Calculated Drude plasma energy, mean nearest-neighbour distance and product of resistivity and mean free path for crystals that contain platinum

For 6 crystals that contain platinum, the Drude plasma energy, mean nearest-neighbour distance and product of resistivity and mean free path were calculated with PBEsol, using Quantum ESPRESSO. The results are collected in the table that follows.

| crystal | structure | Drude plasma energy (eV) | mean nearest-neighbour distance (Å) | resistivity × mean free path (×10⁻¹⁶ Ω m²) |
|---|---|---|---|---|
| Pt2SiGe | P4mm | 4.585 | 2.475 | 21.68 |
| Al3PtRu2 | P4/mmm | 5.439 | 2.561 | 11.11 |
| Cu2Pt | Immm | 6.279 | 2.584 | 8.88 |
| Pt2RhIr | P3m1 | 6.700 | 2.682 | 5.09 |
| CuPt | WC type | 6.950 | 2.640 | 8.00 |
| ScPt | CsCl type | 7.340 | 2.821 | 7.12 |

Where the product of resistivity and mean free path is larger, the mean nearest-neighbour distance is generally smaller. One departure from the rule concerns ScPt and Pt2RhIr. Although ScPt has the larger product of resistivity and mean free path (7.12 ×10⁻¹⁶ Ω m², compared with 5.09 ×10⁻¹⁶ Ω m²), its mean nearest-neighbour distance of 2.821 Å is larger than the 2.682 Å of Pt2RhIr. Among these crystals, ScPt has the largest mean nearest-neighbour distance, at 2.821 Å, and Pt2SiGe the smallest, at 2.475 Å.